# Defect formation energy and outward shift of the neighbours for a set of point defects in crystals that contain gallium

For 17 point defects in crystals that contain gallium, the defect formation energy and outward shift of the neighbours were calculated with MACE-MPA-0, using MACE, and the results are collected in the following table.

```
crystal      crystal structure                                                      defect  defect formation energy (eV)  mean outward shift of neighbours (Å)
GaInAs2                   P3m1        As vacancy (next to 1 Ga and 3 In), cell of 35 atoms                          1.69                                 -0.46
Ga4InP5                    R3m                   P vacancy (site 4 of 5), cell of 29 atoms                          2.82                                 -0.34
Al4GaCuO8                F-43m         O vacancy (next to 3 Al and 1 Cu), cell of 27 atoms                          5.54                                 -0.21
GaIn2P3                   P3m1           Ga-on-In antisite (site 1 of 4), cell of 36 atoms                         -0.37                                 -0.14
Ga2Cu                   P4/mmm                         Cu-on-Ga antisite, cell of 24 atoms                          0.06                                 -0.06
Al4GaSb5                  Imm2           Ga-on-Al antisite (site 1 of 2), cell of 30 atoms                          0.01                                  0.00
AlGaSbP                   P3m1                          P-on-Ga antisite, cell of 36 atoms                          1.93                                  0.00
Al2GaN3                 Cmc2_1            N-on-Al antisite (site 2 of 2), cell of 24 atoms                          9.13                                  0.01
CaGa2O4                 spinel                                Ca vacancy, cell of 27 atoms                          7.84                                  0.04
YAl3Ga2N6                   Cm           Ga-on-Al antisite (site 1 of 3), cell of 36 atoms                          1.90                                  0.05
Al5GaSb4As2                 C2           As-on-Al antisite (site 2 of 5), cell of 36 atoms                          1.16                                  0.08
GaIn2SbAs2                P3m1           Sb-on-As antisite (site 2 of 4), cell of 36 atoms                          0.36                                  0.13
Ga5CuSe8                 P-42m                  Ga vacancy (site 2 of 2), cell of 27 atoms                          2.68                                  0.14
AlGa2N3                   P3m1                  Ga vacancy (site 4 of 4), cell of 47 atoms                          6.14                                  0.14
AlGa2InO6                   Cm           In-on-Ga antisite (site 2 of 2), cell of 30 atoms                          1.45                                  0.16
GaIn3O6                     R3                  In vacancy (site 1 of 3), cell of 39 atoms                          7.12                                  0.17
Ga2InBiP2                 P3m1  Bi-on-Ga antisite (next to 3 Bi and 1 P), cell of 24 atoms                          1.11                                  0.30
```

If the crystals are sorted by defect formation energy, the values of outward shift of the neighbours show no recognisable trend. At one end of the range lies the N-on-Al antisite in Al2GaN3, whose defect formation energy of 9.13 eV is the highest in the table. At the other end lies the Ga-on-In antisite in GaIn2P3, with -0.37 eV. The table may be divided into the 3 crystals that contain nitrogen and the others. The mean defect formation energy is 5.72 eV in the first group and 2.39 eV in the second.